## A look at band gaps in crystals of space group C2/m that contain sulfur

None of the values below were measured. The band gaps of these 8 crystals of space group C2/m that contain sulfur were calculated with PBE in FLEUR. Structural relaxation was done beforehand, with PBEsol. No calculation was needed for the mean atomic mass, which the formula determines.

| crystal | mean atomic mass (u) | band gap (eV) |
|---|---|---|
| Mg2ZnCdS4 | 44.3 | 1.332 |
| MgS2 | 29.5 | 1.003 |
| Pb2TeS | 143.5 | 0.508 |
| Mn3Se2S | 59.1 | 0.457 |
| Mg6Te4SeS | 63.9 | 0.444 |
| SnPb4Te2S3 | 129.9 | 0.183 |
| S | 32.1 | 0.000 |
| CoNi2Sn2S2 | 68.3 | 0.000 |

In this table, band gap and mean atomic mass show no clear relation to each other.